For 11 crystals of space group Pmmn that contain carbon, the lattice parameter a, lattice parameter b and density of states near the Fermi level were calculated with VASP at the r2SCAN level. The results are given in the table. The mean atomic mass is not a result of the calculations but follows directly from the chemical formula.

\begin{tabular}{lrrrr}
\hline
crystal & a (Å) & b (Å) & mean atomic mass (u) & DOS within 0.2 eV of the Fermi level (states/eV per atom) \\
\hline
RuC2 & 2.539 & 4.27 & 41.7 & 0.6 \\
Nb2SiC & 3.139 & 4.80 & 56.5 & 0.5 \\
Ti2SiC & 3.003 & 4.85 & 34.0 & 0.3 \\
ZrNbC2 & 3.238 & 4.60 & 52.0 & 0.3 \\
TiTaC2 & 3.116 & 4.41 & 63.2 & 0.3 \\
Ti2CN & 3.028 & 4.28 & 30.4 & 0.3 \\
Zr2SiC & 3.328 & 5.17 & 55.6 & 0.2 \\
Hf2SiC & 3.254 & 5.11 & 99.3 & 0.2 \\
ZrTiC2 & 3.203 & 4.56 & 40.8 & 0.1 \\
ZrHfC2 & 3.304 & 4.67 & 73.4 & 0.1 \\
ScTaC2 & 3.203 & 4.53 & 62.5 & 0.1 \\
\hline
\end{tabular}

A higher density of states near the Fermi level is, in most cases, accompanied by a smaller lattice parameter a. Nb2SiC goes against this: its density of states near the Fermi level is higher than that of Ti2SiC (0.5 states/eV per atom against 0.3 states/eV per atom), yet its lattice parameter a is larger (3.139 Å against 3.003 Å). The series Ti2SiC 3.003 Å, Zr2SiC 3.328 Å, Hf2SiC 3.254 Å, where one element is successively replaced by the one below it in the same group, shows no steady trend in the lattice parameter a.